Here we have 11 crystals of space group C2/m that contain arsenic. Their lattice parameter a and density of states near the Fermi level were computed with r2SCAN, using VASP 6.6.1.

```
crystal       a (Å)  DOS within 0.2 eV of the Fermi level (states/eV per atom)
CsLaNi4As4  13.1226                                                      0.656
B2AsN       12.8744                                                      0.120
Hf3As4      12.6993                                                      0.169
Ta2Nb3As5   12.6133                                                      0.546
TaNb4As5    11.9960                                                      0.549
NbAsP        9.1755                                                      0.108
LaAsP2       9.1646                                                      0.407
TaAsP        9.0873                                                      0.084
WAs2         9.0787                                                      0.360
MoAs2        9.0729                                                      0.324
CaBAs        8.3689                                                      0.706
```

At one end of the density of states near the Fermi level range we find CaBAs with 0.706 states/eV per atom, and at the other end TaAsP with 0.084 states/eV per atom. There is no obvious pattern linking the lattice parameter a to the density of states near the Fermi level in these results.